# Properties of crystals of space group R-3m: formation energy, mean nearest-neighbour distance and density

For 9 crystals of space group R-3m, the formation energy, mean nearest-neighbour distance and density were calculated with MACE-MPA-0, using MACE, and are collected in the table.

<table>
<tr><th>crystal</th><th>formation energy (eV/atom)</th><th>mean nearest-neighbour distance (Å)</th><th>density (g/cm³)</th></tr>
<tr><td>ZrCu</td><td>0.1442</td><td>2.8233</td><td>6.99</td></tr>
<tr><td>MgCd3</td><td>-0.0328</td><td>3.0616</td><td>6.60</td></tr>
<tr><td>Cd2PI</td><td>-0.2216</td><td>2.8518</td><td>6.07</td></tr>
<tr><td>YGa3N4</td><td>-0.3411</td><td>2.1928</td><td>6.73</td></tr>
<tr><td>CdPb3Te4</td><td>-0.3997</td><td>3.2055</td><td>7.69</td></tr>
<tr><td>Zr2AlRh4Sb</td><td>-0.8158</td><td>2.6640</td><td>9.17</td></tr>
<tr><td>Sc3Ga2N5</td><td>-1.1626</td><td>2.1916</td><td>5.32</td></tr>
<tr><td>LiSbO2</td><td>-1.4041</td><td>2.3499</td><td>5.13</td></tr>
<tr><td>BaGeO3</td><td>-2.3126</td><td>2.1260</td><td>6.26</td></tr>
</table>

In general, the formation energy is higher where the mean nearest-neighbour distance is larger. Not all crystals follow this pattern. For CdPb3Te4, the mean nearest-neighbour distance is 3.2055 Å and thus larger than the 2.8233 Å of ZrCu, while the formation energy of CdPb3Te4 (-0.3997 eV/atom) is lower than that of ZrCu (0.1442 eV/atom). Of the listed crystals, CdPb3Te4 has the largest mean nearest-neighbour distance, at 3.2055 Å, and BaGeO3 the smallest, at 2.1260 Å.